SIESTA 5.4.2 calculations with PW91 provided the mean nearest-neighbour distance, Fermi velocity and density of states near the Fermi level of the 15 crystals that contain iridium in the table. Values of the mean atomic mass were not calculated but follow from the composition stated in the formula.

| crystal | mean nearest-neighbour distance (Å) | mean atomic mass (u) | mean Fermi velocity (×10⁵ m/s) | DOS within 0.2 eV of the Fermi level (states/eV per atom) |
|---|---|---|---|---|
| IrSn2 (fluorite) | 2.7979 | 143.21 | 7.2 | 0.5 |
| TaIr3 (Cu3Au type) | 2.7744 | 189.40 | 6.0 | 0.4 |
| AgPt2Ir (C2/m) | 2.7489 | 172.56 | 2.6 | 1.4 |
| IrMo (Pmma) | 2.7271 | 144.09 | 5.6 | 0.7 |
| PtIr (CsCl type) | 2.7164 | 193.65 | 3.6 | 1.5 |
| IrRu (R-3m) | 2.7140 | 146.64 | 6.8 | 0.9 |
| IrRu2 (CdI2 type) | 2.6763 | 131.45 | 5.7 | 1.0 |
| AgIrRu2 (C2/m) | 2.6726 | 125.56 | 2.8 | 1.4 |
| CuIr (P4/mmm) | 2.6686 | 127.88 | 3.4 | 1.6 |
| MgAlIr2 (Heusler) | 2.6491 | 108.93 | 9.5 | 0.3 |
| Cu2AgIr (C2/m) | 2.6432 | 106.80 | 3.8 | 0.7 |
| AlIr (CsCl type) | 2.6178 | 109.60 | 4.3 | 0.3 |
| IrSi (CsCl type) | 2.6088 | 110.15 | 3.4 | 1.1 |
| Ni2CuIr (Pmmm) | 2.5689 | 93.29 | 1.9 | 1.5 |
| Co2NiIr (Pmmm) | 2.4949 | 92.19 | 2.4 | 1.5 |

IrSn2 has the largest mean nearest-neighbour distance in the table, 2.7979 Å. The smallest value, 2.4949 Å, belongs to Co2NiIr. Crystals with a larger mean nearest-neighbour distance generally have a higher mean atomic mass as well. IrSn2 and PtIr are one exception. IrSn2 has the larger mean nearest-neighbour distance of the two, 2.7979 Å compared with 2.7164 Å, while its mean atomic mass, 143.21 u, is lower than that of PtIr, 193.65 u. The mean nearest-neighbour distance of IrMo (2.7271 Å) is close to that of PtIr (2.7164 Å). Their mean atomic mass, however, differs clearly, at 144.09 u and 193.65 u.